**Computed values of change in volume per atom, distance to the site's neighbours and substitution energy for titanium-doped crystals**

The table below contains 9 titanium-doped crystals, together with their change in volume per atom, distance to the site's neighbours and substitution energy as calculated in SevenNet with SevenNet-0.

| crystal | crystal structure | defect | change in volume (%) | mean distance to neighbours (Å) | substitution energy (eV) |
|---|---|---|---|---|---|
| Bi2SeO2 | I4/mmm | Ti-doped, cell of 25 atoms | −1.879 | 1.948 | −3.03 |
| ZrAl3 | I4/mmm | Ti-doped, cell of 32 atoms | −1.155 | 2.861 | 0.26 |
| ScNi2 | cubic Laves | Ti-doped, cell of 24 atoms | −0.937 | 2.855 | 0.33 |
| LaAlO3 | R-3c | Ti-doped, cell of 40 atoms | −0.895 | 2.605 | 3.57 |
| TaWN2 | Pmm2 | Ti-doped, cell of 32 atoms | −0.789 | 2.200 | −1.53 |
| Sc2GaInN4 | I4/mmm | Ti-doped, cell of 32 atoms | 0.015 | 2.178 | −2.78 |
| Al2WMo5 | P-4m2 | Ti-doped, cell of 32 atoms | 0.114 | 2.904 | −0.84 |
| GeO2 | P4_2/mnm | Ti-doped, cell of 24 atoms | 1.457 | 1.963 | −3.88 |
| Ni8Si3Ge | Pm | Ti-doped, cell of 24 atoms | 1.837 | 2.622 | −0.39 |

The highest substitution energy in the table belongs to Ti-doped LaAlO3, at 3.57 eV, and the lowest to Ti-doped GeO2, at −3.88 eV. The table shows a tendency for the substitution energy to be higher in crystals whose distance to the site's neighbours is larger. An exception is found in Ti-doped Al2WMo5 and Ti-doped LaAlO3: although the distance to the site's neighbours of Ti-doped Al2WMo5 is larger (2.904 Å against 2.605 Å), its substitution energy is lower than that of Ti-doped LaAlO3 (−0.84 eV against 3.57 eV). Although the distance to the site's neighbours of Ti-doped LaAlO3 (2.605 Å) is close to that of Ti-doped Ni8Si3Ge (2.622 Å), their substitution energy differs clearly: 3.57 eV against −0.39 eV. The defects are neutral, and their energies refer to atoms exchanged with the pure elements.